### Computed elastic constant C11 and elastic constant C12 for a set of crystals with the rock-salt structure

The elastic constant C11 and elastic constant C12 in this table belong to 7 crystals with the rock-salt structure and result from calculations with PET-OMAD-S in UPET.

```
crystal  C11 (GPa)  C12 (GPa)
TaN            729      195.8
SnC            271       93.4
NiSe           259       64.3
SrO            173       45.7
SiSn           171       24.2
KF              66       13.9
CsCl            33        5.3
```

The elastic constant C12 ranges from 5.3 GPa for CsCl up to 195.8 GPa for TaN. Every crystal keeps its place whether you sort by elastic constant C11 or by elastic constant C12.